The values in the table were not taken from experiment but calculated with MS2 in VASP 6.6.1: they gave the effective electron mass and formation energy of 7 crystals of space group P3m1. The mean atomic mass in the table was not a result of the calculations but followed directly from the formula.

| crystal | electron mass (mₑ) | formation energy (eV/atom) | mean atomic mass (u) |
|---|---|---|---|
| Si3SnO8 | 0.81 | −2.451 | 27.6 |
| YAlO3 | 0.38 | −3.195 | 32.8 |
| SiSn3O8 | 0.37 | −1.675 | 42.7 |
| Al2BSb2As | 0.17 | −0.018 | 63.9 |
| Mg2HgPbSe4 | 0.15 | −0.762 | 96.5 |
| MgGeN2 | 0.12 | −0.442 | 31.2 |
| Cd4Te2SeS | 0.09 | −0.462 | 102.0 |

The table showed a tendency for the formation energy to be lower in crystals whose effective electron mass was larger. One exception was Al2BSb2As. Its effective electron mass of 0.17 mₑ was larger than the 0.09 mₑ of Cd4Te2SeS, but its formation energy of −0.018 eV/atom was higher than the −0.462 eV/atom of Cd4Te2SeS. Taking only the 3 crystals that contain oxygen, we obtained a mean effective electron mass of 0.52 mₑ, compared with 0.13 mₑ for all others. Of all entries, Si3SnO8 had the largest effective electron mass (0.81 mₑ) and Cd4Te2SeS the smallest effective electron mass (0.09 mₑ). Calculations of this kind did not show whether all of these crystals can be made, and some of them exist only on paper.